### Computed elastic constant C12 and Young's modulus of crystals that contain lanthanum

Here are the elastic constant C12 and Young's modulus for 10 crystals that contain lanthanum. All values were calculated with MACE-MPA-0, using MACE.

| crystal | structure | C12 (GPa) | Young's modulus (GPa) |
|---|---|---|---|
| BaLaBi | I4/mmm | 16.9 | 38.1 |
| La3In4I | I4/mcm | 27.0 | 69.9 |
| La2GaCu | P4/mmm | 34.0 | 53.8 |
| LaScB2Se6 | R-3 | 45.7 | 43.2 |
| LaTi2TaO8 | I-4m2 | 65.0 | 72.0 |
| LaYH2O2 | P4/nmm | 72.0 | 148.3 |
| RbLaHf2O6 | P4/mmm | 88.7 | 237.6 |
| LaCd2SbO6 | R-3 | 104.5 | 146.8 |
| LaScMn2O6 | P-3m1 | 112.8 | 151.3 |
| LaLuAl2O6 | P-3m1 | 113.5 | 159.4 |

The lowest elastic constant C12 belongs to BaLaBi, at 16.9 GPa. The highest belongs to LaLuAl2O6, at 113.5 GPa. As a rule, a higher elastic constant C12 goes with a higher Young's modulus in this table, with some exceptions. LaScB2Se6 and La3In4I go against this. The elastic constant C12 of LaScB2Se6 is higher (45.7 GPa against 27.0 GPa), but its Young's modulus is lower than that of La3In4I (43.2 GPa against 69.9 GPa). Of LaScMn2O6 and RbLaHf2O6, LaScMn2O6 has the higher elastic constant C12, 112.8 GPa to 88.7 GPa, and still its Young's modulus (151.3 GPa) is lower than that of RbLaHf2O6 (237.6 GPa). So this pair breaks the tendency too. For the 6 crystals that contain oxygen, the average elastic constant C12 is 92.8 GPa. For all the others it is 30.9 GPa.